# Density of states near the Fermi level, maximum zone-centre phonon frequency without LO shift and density of crystals of three elements

For 9 crystals of three elements, the density of states near the Fermi level, maximum zone-centre phonon frequency without LO shift and density were calculated with PBE in VASP, and the results are collected in the table.

\begin{tabular}{lrrr}
\hline
crystal & DOS within 0.2 eV of the Fermi level (states/eV per atom) & max. phonon at Γ, no LO shift (cm⁻¹) & density (g/cm³) \\
\hline
GaAuSi (half-Heusler) & 0.4 & 189.14 & 8.63 \\
ZnCuSe2 (R3m) & 0.5 & 202.85 & 5.36 \\
CaCuSe2 (P4/mmm) & 0.3 & 228.94 & 4.62 \\
CuAuSb2 (P-3m1) & 0.4 & 182.75 & 9.52 \\
Sc2AgAu (Heusler) & 0.8 & 204.60 & 8.21 \\
CoNiW2 (P4/mmm) & 1.2 & 216.53 & 14.96 \\
Fe2CoPd (P4/mmm) & 0.7 & 246.66 & 9.06 \\
Cu3HgC (Pm-3m) & 0.3 & 546.59 & 10.34 \\
ZnPtSn2 (P-3m1) & 0.4 & 204.62 & 9.47 \\
\hline
\end{tabular}

Knowing the maximum zone-centre phonon frequency without LO shift of a crystal in this table says little about its density. Of the crystals in the table, Cu3HgC has the highest maximum zone-centre phonon frequency without LO shift at 546.59 cm⁻¹, and CuAuSb2 has the lowest, at 182.75 cm⁻¹.